A table of calculated volume per atom and formation energy for crystals of space group Cm that contain tin

We calculated the volume per atom and formation energy of 6 crystals of space group Cm that contain tin with PBEsol, using VASP 6.6.1, and collected the results in the table below.

```
crystal,volume per atom (Å³),formation energy (eV/atom)
Si5Ge2Sn3,24.22,0.10
In4Ni5Sn,16.21,-0.06
Ge3SnTe4,27.41,-0.14
Sn5PbTeSe2S3,26.03,-0.43
Sn3Pb3TeSe2S3,26.71,-0.45
Li2SnTe3,30.66,-0.47
```

The largest volume per atom in the table was found for Li2SnTe3, at 30.66 Å³, and the smallest for In4Ni5Sn, at 16.21 Å³. The formation energy tended to fall as the volume per atom rose. The tendency did not hold for Si5Ge2Sn3 compared with In4Ni5Sn: with a larger volume per atom (24.22 Å³ against 16.21 Å³), Si5Ge2Sn3 had a higher formation energy, 0.10 eV/atom against -0.06 eV/atom.